The following values of defect formation energy, gap between filled and empty levels and maximum shift of a host atom were obtained from PBEsol calculations in the unnamed code for 16 point defects in crystals that contain selenium.

| crystal | crystal structure | defect | defect formation energy (eV) | gap between filled and empty levels (eV) | max. shift of a host atom (Å) |
|---|---|---|---|---|---|
| ZnHgSeS | R3m | Hg vacancy (site 2 of 4), cell of 47 atoms | 1.412 | 0.0 | 0.4 |
| In5AgSe4S4 | P-42m | Cu interstitial, cell of 29 atoms | 0.417 | 0.0 | 3.9 |
| Al4CdP4Se | R3m | P-on-Al antisite (site 1 of 4), cell of 40 atoms | 2.625 | 0.0 | 0.1 |
| Zn3Hg2Se5 | Imm2 | Se interstitial, cell of 31 atoms | 1.668 | 0.0 | 1.3 |
| AlGaCu2Se4 | I-4 | Cu vacancy (site 1 of 2), cell of 39 atoms | 0.378 | 0.0 | 0.1 |
| Bi2Sb2Te5Se | – | Se-on-Bi antisite (next to 1 Se and 5 Te), sheet, cell of 20 atoms | 1.282 | 0.0 | 0.7 |
| Pt2TeSe3 | – | Te-on-Pt antisite (next to 6 Se), sheet, cell of 24 atoms | 1.454 | 0.1 | 0.4 |
| LaGaSe2O | Pca2_1 | O vacancy, cell of 39 atoms | 5.301 | 0.2 | 0.6 |
| Cd2SeS | P-4m2 | Se-on-Cd antisite, cell of 32 atoms | 2.736 | 0.6 | 0.2 |
| Cd3HgTe2SeS | Cm | Se vacancy, cell of 31 atoms | 2.007 | 0.7 | 2.0 |
| Mg2SnPbSe4 | Pmm2 | Pb-on-Sn antisite, cell of 32 atoms | -0.211 | 0.7 | 0.0 |
| Mo5Te2Se8 | – | Te vacancy (site 2 of 2), sheet, cell of 29 atoms | 2.220 | 0.8 | 0.2 |
| GaCuSiSe4 | I-4 | Si vacancy, cell of 34 atoms | 2.390 | 1.0 | 0.8 |
| Zn4TeSe2S | I-42m | Se-on-S antisite, cell of 32 atoms | 0.313 | 1.3 | 0.1 |
| Ga2Se3 | I4_1md | Se vacancy (3-fold site), cell of 39 atoms | 1.034 | 1.4 | 1.2 |
| Na2SeO4 | Fddd | Se interstitial, cell of 29 atoms | 2.314 | 2.4 | 1.7 |

Within this table, the defect formation energy and the maximum shift of a host atom appear to be unrelated. The defect formation energy is highest for the O vacancy in LaGaSe2O, at 5.301 eV, and lowest for the Pb-on-Sn antisite in Mg2SnPbSe4, at -0.211 eV.

Only neutral defects are treated here, and the energies assume that atoms are exchanged with the pure elements.